What follows is a table of minimum direct gaps for 13 crystals that contain titanium, computed with the unnamed code at the r2SCAN level. The geometries come from an earlier relaxation with PBEsol and were kept as they were for the present calculations. The mean atomic mass listed here follows from the formula and is therefore independent of the calculations.

| crystal | mean atomic mass (u) | minimum direct gap (eV) |
|---|---|---|
| Hf2TiGeO8 (C222) | 50.5 | 3.460 |
| TiMnFeO5 (Amm2) | 29.8 | 0.597 |
| Zr2Hf2TiO10 (R-3m) | 49.8 | 2.478 |
| Hf3TiO8 (I-42m) | 59.3 | 3.975 |
| HfTiSe4 (Pc) | 90.4 | 0.473 |
| HfTi3O8 (R-3m) | 37.5 | 1.938 |
| Ba2TiPbO6 (Fm-3m) | 62.6 | 2.077 |
| Zr3TiO8 (P2/m) | 37.5 | 2.839 |
| Hf4Ti2SiGeO16 (P-4m2) | 48.6 | 4.398 |
| CdTiO3 (R-3) | 41.7 | 3.632 |
| TiFeCoO5 (Amm2) | 30.3 | 0.846 |
| SrTiGeO5 (P2_1/c) | 36.0 | 3.490 |
| TiSi3Sn2O12 (P2) | 31.2 | 4.093 |

The minimum direct gaps do not follow the mean atomic masses in any clear way across this set. The mean minimum direct gap is 3.783 eV among the 3 crystals that contain germanium and 2.295 eV among the rest.